## Calculated minimum direct gaps of crystals of space group C2/m

This table contains minimum direct gaps of 9 crystals of space group C2/m. The values come from RPBE calculations run in SIESTA 5.4.2. Structures used here come from an earlier relaxation with PBE. Mean atomic masses are derived from the formulas, not from the calculations.

| crystal | minimum direct gap (eV) | mean atomic mass (u) |
|---|---|---|
| LuAlS3 | 1.905 | 59.6 |
| Y4AsClO4 | 0.530 | 53.0 |
| Y9Sc2InN12 | 1.095 | 48.9 |
| Y4PClO4 | 0.868 | 48.6 |
| ScInO3 | 2.900 | 41.6 |
| AlGaS3 | 1.373 | 38.6 |
| HfTi3O8 | 1.927 | 37.5 |
| ScGaO3 | 3.447 | 32.5 |
| LiNbO3 | 3.725 | 29.6 |

The minimum direct gap ranges from 0.530 eV for Y4AsClO4 to 3.725 eV for LiNbO3. Minimum direct gap and mean atomic mass tend to move in opposite directions here. Crystals with a larger minimum direct gap mostly show a lower mean atomic mass. Compared with Y4PClO4, LuAlS3 has a larger minimum direct gap (1.905 eV against 0.868 eV) but a higher mean atomic mass (59.6 u against 48.6 u), contrary to the tendency. The mean minimum direct gap is 0.831 eV among the 3 crystals that contain yttrium and 2.546 eV among the rest. LuAlS3 and HfTi3O8 have nearly the same minimum direct gap (1.905 eV and 1.927 eV) but clearly different mean atomic masses (59.6 u and 37.5 u).